For 9 crystals of three elements, the effective hole mass and elastic constant C33 were computed with PBE using GPAW 26.7.0, and the results are given in the table. The mean atomic mass is not a calculated result but follows directly from the chemical formula.

| crystal | structure | hole mass (mₑ) | mean atomic mass (u) | C33 (GPa) |
|---|---|---|---|---|
| InTlTe2 | I4/mcm | 0.420 | 143.6 | 51 |
| CdPbSe2 | R-3m | 0.446 | 119.4 | 79 |
| Ga2CdTe4 | I-4 | 0.222 | 108.9 | 41 |
| TaGaC2 | P6_3mc | 3.148 | 68.7 | 259 |
| Sc2SeO2 | I4/mmm | 0.490 | 40.2 | 172 |
| YAlN2 | P3m1 | 1.859 | 36.0 | 197 |
| ScGaN2 | P3m1 | 2.369 | 35.7 | 190 |
| ScAlO3 | R-3 | 2.081 | 24.0 | 315 |
| TiSi3C4 | P3m1 | 0.719 | 22.5 | 436 |

Crystals with a higher elastic constant C33 generally have a lower mean atomic mass. Against this tendency, the mean atomic mass of TaGaC2 is higher than that of ScGaN2, 68.7 u as opposed to 35.7 u, even though TaGaC2 has the higher elastic constant C33 of the two (259 GPa as opposed to 190 GPa).